**Lattice parameter a, maximum zone-centre phonon frequency without LO shift and minimum direct gap of crystals of space group R3m**

Here we list lattice parameter a, maximum zone-centre phonon frequency without LO shift and minimum direct gap for 15 crystals of space group R3m. The calculations used PBE+D3(BJ) and were run in SIESTA. The mean atomic mass is not a calculated result. It follows from the formula.

| crystal | mean atomic mass (u) | a (Å) | max. phonon at Γ, no LO shift (cm⁻¹) | minimum direct gap (eV) |
|---|---|---|---|---|
| LuTlPI | 134.3 | 4.057 | 264.30 | 2.3 |
| Al2AsP | 40.0 | 3.949 | 429.31 | 2.3 |
| RbLuAsI | 115.6 | 4.275 | 170.67 | 2.1 |
| HgPbTeSe | 153.6 | 4.638 | 167.31 | 0.9 |
| InBSbP | 69.6 | 3.929 | 689.82 | 0.8 |
| Mg2SbCl | 51.5 | 4.798 | 299.11 | 0.7 |
| GaInP2 | 61.6 | 4.033 | 354.16 | 0.7 |
| MgHgTeSe | 107.9 | 4.436 | 262.36 | 0.5 |
| Mg2PCl | 28.8 | 4.266 | 400.18 | 0.3 |
| Ga2TeSe | 86.5 | 3.971 | 290.52 | 0.3 |
| Mg2BiCl | 73.3 | 4.909 | 273.99 | 0.2 |
| Cd2PI | 95.7 | 4.371 | 299.90 | 0.2 |
| InBAsP | 57.9 | 3.767 | 720.22 | 0.2 |
| GaInN2 | 53.1 | 3.387 | 632.32 | 0.2 |
| AlInSbAs | 84.6 | 4.358 | 353.04 | 0.2 |

Crystals with a higher maximum zone-centre phonon frequency without LO shift mostly have a lower mean atomic mass. There are exceptions. The trend does not hold for InBSbP and Mg2SbCl. Maximum zone-centre phonon frequency without LO shift: 689.82 cm⁻¹ for InBSbP, 299.11 cm⁻¹ for Mg2SbCl. Mean atomic mass: 69.6 u for InBSbP, 51.5 u for Mg2SbCl. So InBSbP has the higher maximum zone-centre phonon frequency without LO shift, but its mean atomic mass is higher. InBAsP has the highest maximum zone-centre phonon frequency without LO shift in the table, 720.22 cm⁻¹. HgPbTeSe has the lowest maximum zone-centre phonon frequency without LO shift, 167.31 cm⁻¹.